We calculated the work function, density of states near the Fermi level and surface energy of 11 films that contain tellurium with PBE, running the calculations in SIESTA 5.4.2. The table gathers the results.

| crystal | crystal structure | film | work function (eV) | DOS within 0.2 eV of the Fermi level (states/eV per atom) | surface energy (J/m²) |
|---|---|---|---|---|---|
| CrNiTe2(11-20) | P-3m1 | 8.0 Å | 4.520 | 0.75 | 0.51 |
| NiTe2(11-20) | CdI2 type | 7.7 Å | 4.567 | 0.63 | 0.63 |
| Pt3Te4(10-11) | R-3m | 3.5 Å | 4.956 | 0.30 | 0.52 |
| ZrTe(100) | Pnma | 3.7 Å | 4.133 | 1.65 | 1.24 |
| NiPdTeSe(11-20) | P3m1 | 5.9 Å | 4.752 | 0.60 | 0.53 |
| InPbTe2(11-20) | R-3m | 9.0 Å | 4.270 | 0.22 | 0.21 |
| CoTe2(110) | Pa-3 | 4.4 Å | 4.603 | 1.04 | 0.61 |
| PdTeSe(010) | P2_1/c | 12.8 Å | 4.770 | 0.63 | 0.34 |
| Ti3Te4(001) | C2/m | 18.6 Å | 4.471 | 0.92 | 0.98 |
| Na6SiTe(11-20) | P-6m2 | 13.3 Å | 2.225 | 0.33 | 0.31 |
| Au2Ge2Te5(11-20) | P-3m1 | 8.4 Å | 4.625 | 0.43 | 0.32 |

Start by finding the ends of the range. ZrTe(100) has the highest density of states near the Fermi level in the table, 1.65 states/eV per atom, and InPbTe2(11-20) has the lowest density of states near the Fermi level, 0.22 states/eV per atom. There is a tendency here, though not a strict law. A higher surface energy generally goes with a higher density of states near the Fermi level. Not every pair follows this rule. Pt3Te4(10-11) has a higher surface energy than PdTeSe(010) (0.52 J/m² against 0.34 J/m²), yet its density of states near the Fermi level is lower: 0.30 states/eV per atom against 0.63 states/eV per atom.